For 18 crystals of space group P3m1 that contain antimony, we collect here the volume per atom and elastic constant C12 as calculated with PET-OMAD-S using UPET 0.3.1. Only the mean atomic mass is not computed here. It is fixed by the formula of each crystal.

| crystal | volume per atom (Å³) | C12 (GPa) | mean atomic mass (u) |
|---|---|---|---|
| GaIn5Sb6 | 33.6 | 31 | 115 |
| Ca2SbCl | 32.8 | 21 | 59 |
| InAlSb2 | 31.7 | 33 | 96 |
| Ga2In4Sb5As | 31.5 | 32 | 107 |
| InAuSb2 | 31.1 | 47 | 139 |
| In8Sb4As3P | 31.0 | 36 | 104 |
| Ga2In4Sb5P | 30.9 | 33 | 103 |
| AlGaInSb3 | 30.7 | 33 | 96 |
| GaIn2SbAs2 | 28.4 | 32 | 95 |
| Al2GaSb2As | 26.8 | 35 | 74 |
| Ga3BiSbP | 26.5 | 35 | 95 |
| Al2GaSb2P | 25.8 | 38 | 66 |
| Al3Ga3Sb2As4 | 24.8 | 36 | 69 |
| AlGa2SbAs2 | 24.7 | 36 | 73 |
| AlGa2SbP2 | 22.7 | 46 | 58 |
| AlInSbN | 21.4 | 66 | 69 |
| InBSbN | 17.0 | 66 | 65 |
| B3SbAs2N2 | 12.8 | 176 | 42 |

Broadly, crystals with a higher elastic constant C12 tend to have a smaller volume per atom. InAuSb2 does not fit this tendency: its elastic constant C12 is higher than that of Ga3BiSbP (47 GPa against 35 GPa), yet its volume per atom is larger (31.1 Å³ against 26.5 Å³).

The highest elastic constant C12 in the table belongs to B3SbAs2N2 (176 GPa), and the lowest to Ca2SbCl (21 GPa). Taken as a group, the 3 crystals that contain nitrogen show a mean elastic constant C12 of 103 GPa. For the remaining crystals the mean is 35 GPa.